We ran MACE-MPA-0+D3(BJ) calculations in MACE for 14 arsenic-doped crystals. The table shows the resulting distance to the site's neighbours and change in volume per atom.

| crystal | crystal structure | defect | mean distance to neighbours (Å) | change in volume (%) |
|---|---|---|---|---|
| Sb4Te3Se3 | P1 | As-doped, cell of 30 atoms | 2.947 | −1.675 |
| KLiTe | P4/nmm | As-doped, −1% biaxial strain in the (001) plane, cell of 24 atoms | 2.664 | −1.371 |
| MoTeS | P-3m1 | As-doped, cell of 24 atoms | 2.563 | −0.940 |
| BiSb3Te3Se3 | Cm | As-doped, cell of 30 atoms | 2.965 | −0.853 |
| InTe | P6_3/mmc | As-doped, cell of 32 atoms | 2.633 | −0.633 |
| Hf3Se2S4 | P-3m1 | As-doped, cell of 36 atoms | 2.673 | −0.418 |
| Sb2Se3 | Pnma | As-doped, cell of 40 atoms | 2.717 | −0.327 |
| ZrHf2SeS5 | P3m1 | As-doped, cell of 36 atoms | 2.639 | 0.106 |
| ZrTiSe2S2 | P3m1 | As-doped, cell of 24 atoms | 2.528 | 0.183 |
| ZnCdSeS | P3m1 | As-doped, cell of 32 atoms | 2.503 | 1.244 |
| Ga3P3H2 | R3m | As-doped, cell of 32 atoms | 1.516 | 1.563 |
| C | P6_3/mmc | As-doped, cell of 72 atoms | 1.790 | 2.310 |
| Na2PdC2 | P-3m1 | As-doped, cell of 30 atoms | 1.706 | 3.737 |
| Ba2HfTiO6 | P4mm | As-doped, cell of 30 atoms | 2.515 | 7.418 |

Of all crystals in the table, As-doped Ba2HfTiO6 has the largest change in volume per atom (7.418 %). As-doped Sb4Te3Se3 has the smallest change in volume per atom (−1.675 %). As a rule, a larger distance to the site's neighbours comes with a smaller change in volume per atom. There may be exceptions.

Compare As-doped Sb2Se3 (distance to the site's neighbours 2.717 Å, change in volume per atom −0.327 %) with As-doped MoTeS (distance to the site's neighbours 2.563 Å, change in volume per atom −0.940 %). As-doped Sb2Se3 has the larger distance to the site's neighbours, yet the larger change in volume per atom. 5 crystals in the table contain tellurium. Their mean change in volume per atom is −1.094 %. For the others, the mean is 1.757 %.